The lattice parameter c, density of states near the Fermi level, mean nearest-neighbour distance and density of crystals of space group P4/nmm that contain copper from calculation

The table below lists the lattice parameter c, density of states near the Fermi level, mean nearest-neighbour distance and density of 6 crystals of space group P4/nmm that contain copper, all calculated with HSE06 in the unnamed plane-wave code.

```
crystal  c (Å)  DOS within 0.2 eV of the Fermi level (states/eV per atom)  mean nearest-neighbour distance (Å)  density (g/cm³)
TiCu      5.90                                                      0.439                               2.5941              6.5
AlCu2     6.24                                                      0.286                               2.5032              6.2
Cu2Sn     6.33                                                      0.255                               2.6099              8.5
InCu2     6.54                                                      0.284                               2.6178              8.4
Cu2Ag     6.63                                                      0.253                               2.5387              8.9
ZrCuGe2   9.18                                                      0.339                               2.6096              7.6
```

As a rule, though not without exceptions, the crystals whose density of states near the Fermi level is higher have a lower density. One exception is worth pointing out: TiCu has a higher density of states near the Fermi level than AlCu2 (0.439 states/eV per atom against 0.286 states/eV per atom), but its density is higher, 6.5 g/cm³ compared with 6.2 g/cm³. Compare AlCu2 and InCu2. Their density of states near the Fermi level is very similar, 0.286 states/eV per atom against 0.284 states/eV per atom, while the density is 6.2 g/cm³ for AlCu2 and 8.4 g/cm³ for InCu2.